**Calculated band gaps of crystals of space group P31m**

We report the band gaps of 9 crystals of space group P31m, calculated at the PBEsol level with GPAW. Values of the mean atomic mass are derived from the formula rather than from the calculations. These calculations give no indication of whether each crystal can be synthesised, and some of them have so far been proposed only on paper.

| crystal | band gap (eV) | mean atomic mass (u) |
|---|---|---|
| Mg5ZnTe6 | 2.1 | 79.4 |
| Al2Ga3InSb6 | 0.0 | 92.4 |
| Hg3SeS2 | 0.0 | 124.1 |
| ScAl2Ga3As6 | 0.8 | 63.1 |
| Ga3B3As5N | 1.1 | 52.5 |
| Zn3Hg3TeSe2S3 | 0.2 | 98.3 |
| Mg3Zn6Cd3Se11S | 0.9 | 71.0 |
| Ga5SbAs6 | 0.0 | 76.7 |
| Mn3Co3SO5 | 0.0 | 37.8 |

No clear relationship between the band gap and the mean atomic mass emerges from this table. The 3 crystals that contain zinc have a mean band gap of 1.1 eV, compared with 0.3 eV for the remainder.